Mean nearest-neighbour distance and work function, computed for films that contain nickel

We calculated mean nearest-neighbour distance and work function for 16 films that contain nickel with r2SCAN, using VASP, and put the results in the table below.

```
crystal	crystal structure	film	mean nearest-neighbour distance (Å)	work function (eV)
CoNiGe2(010)	Pmn2_1	5.3 Å	2.34	4.724
LaNiBN(100)	P4/nmm	7.4 Å	1.86	2.937
NiGe(001)	Pnma	11.5 Å	2.33	4.511
Ni2SiGe(010)	Pmc2_1	16.9 Å	2.28	4.351
Cd3Ni(111)	Cu3Au type	7.1 Å	2.80	4.394
NiB(001)	Cmcm	8.9 Å	1.93	5.211
NiPdGe2(010)	Pmc2_1	12.0 Å	2.40	4.252
NiAs(10-10)	NiAs type	9.4 Å	2.37	5.013
NiSb(11-20)	NiAs type	3.9 Å	2.48	4.417
CoNiSi2(010)	Pmc2_1	17.3 Å	2.24	4.148
NiSi(100)	Pmmn	5.9 Å	2.29	4.995
ZrNiP2(100)	P4/nmm	5.4 Å	2.37	4.343
NiSi2P3(100)	Imm2	5.2 Å	2.20	5.201
Zr2Ni(101)	I4/mcm	6.0 Å	2.60	3.536
NiRuSi2(010)	Pmn2_1	16.4 Å	2.32	4.594
NiTeSe(11-20)	P3m1	5.6 Å	2.37	4.833
```

The largest work function in the table belongs to NiB(001), at 5.211 eV, and the smallest to LaNiBN(100), at 2.937 eV. Sorting by mean nearest-neighbour distance doesn't put work function in any recognisable order here.